How crystals that contain lanthanum compare: density and volume per atom

This table covers 10 crystals that contain lanthanum. Its columns show the density and volume per atom. Each value is the result of a calculation with PET-MAD-S 1.6, done in UPET.

| crystal | structure | density (g/cm³) | volume per atom (Å³) |
|---|---|---|---|
| LaI3 | P6_3/m | 5.390 | 40.0 |
| La8Te | P-62m | 6.419 | 35.6 |
| La3Sc3Tl2C2 | P-4m2 | 6.907 | 23.7 |
| LaAsS3 | P2_1/m | 4.474 | 23.0 |
| SrLaGa8 | C2/m | 6.396 | 20.4 |
| LaNbSi2 | Pmn2_1 | 6.117 | 19.5 |
| La2Al3Ga3Pd4 | P6/mmm | 7.474 | 18.4 |
| NaLaZr2O6 | P4/mmm | 5.234 | 14.0 |
| LaNbO4 | P-4m2 | 6.567 | 12.5 |
| NaLaTi2O6 | I-42m | 5.115 | 11.5 |

- The volume per atom and the density vary here without a clear connection.
- Here is how density works. Mean atomic mass goes on top, volume per atom on the bottom. With u and Å³ as units, the ratio times 1.6605 is the density in g/cm³.
- The volume per atom ranges from 11.5 Å³ for NaLaTi2O6 up to 40.0 Å³ for LaI3.